## Table of formation energy, effective electron mass, mean nearest-neighbour distance and band gap for crystals that contain lithium

The table lists the formation energy, effective electron mass, mean nearest-neighbour distance and band gap of 6 crystals that contain lithium. All values were calculated with PBEsol in VASP.

\begin{tabular}{lrrrr}
\hline
crystal & formation energy (eV/atom) & electron mass (mₑ) & mean nearest-neighbour distance (Å) & band gap (eV) \\
\hline
Li4SnO4 (I4/m) & -1.79 & 0.566 & 1.9521 & 1.537 \\
Li2ZnSiS4 (Pmn2\_1) & -1.03 & 0.295 & 2.2123 & 2.854 \\
LiHf2BiO6 (R3) & -2.79 & 0.618 & 2.0821 & 3.053 \\
LiTa3O8 (Pmmn) & -2.79 & 1.017 & 1.8657 & 3.017 \\
LiCdPO4 (Pnma) & -2.12 & 0.446 & 1.7264 & 3.316 \\
Li2Ag2I2O (I4/mmm) & -0.85 & 0.232 & 2.2909 & 0.780 \\
\hline
\end{tabular}

The band gap ranged from 0.780 eV for Li2Ag2I2O to 3.316 eV for LiCdPO4. Where the formation energy was higher, the band gap was mostly smaller. LiCdPO4 and LiTa3O8 did not fit this. The formation energy of LiCdPO4 was higher (-2.12 eV/atom against -2.79 eV/atom), but its band gap, 3.316 eV, was larger than the 3.017 eV of LiTa3O8.